A survey of films that contain arsenic by calculated ionisation energy and minimum direct gap

For 8 films that contain arsenic, the ionisation energy and minimum direct gap listed here were calculated with revTPSS, using VASP 6.6.1. Prior to the calculations, PBE was used to relax the crystal structures.

| crystal | crystal structure | film | ionisation energy (eV) | minimum direct gap (eV) |
|---|---|---|---|---|
| Al3As2N(100) | I-4m2 | 7.5 Å | 4.745 | 0.576 |
| AlGa2As3(010) | Imm2 | 6.1 Å | 5.287 | 0.825 |
| B2SbAs(11-20) | R3m | 7.2 Å | 4.976 | 0.867 |
| Al4SbAs2P(11-20) | R3m | 10.2 Å | 5.070 | 0.868 |
| Al2SbAs(100) | P-4m2 | 14.8 Å | 4.948 | 1.063 |
| Al2AsP(11-20) | R3m | 9.9 Å | 5.551 | 1.184 |
| AlIn2AsP2(11-20) | P3m1 | 8.3 Å | 5.329 | 1.544 |
| Ga3InAs4(010) | Cm | 4.1 Å | 5.502 | 1.868 |

The ionisation energy ranges from 4.745 eV for Al3As2N(100) to 5.551 eV for Al2AsP(11-20). As a rule, the minimum direct gap tends to be larger where the ionisation energy is higher. An exception appears with AlGa2As3(010) and Al2SbAs(100). Although AlGa2As3(010) has the higher ionisation energy (5.287 eV against 4.948 eV), its minimum direct gap of 0.825 eV is smaller than the 1.063 eV of Al2SbAs(100). Among the 3 crystals that contain antimony, the mean ionisation energy is 4.998 eV, compared with 5.283 eV for the remaining ones.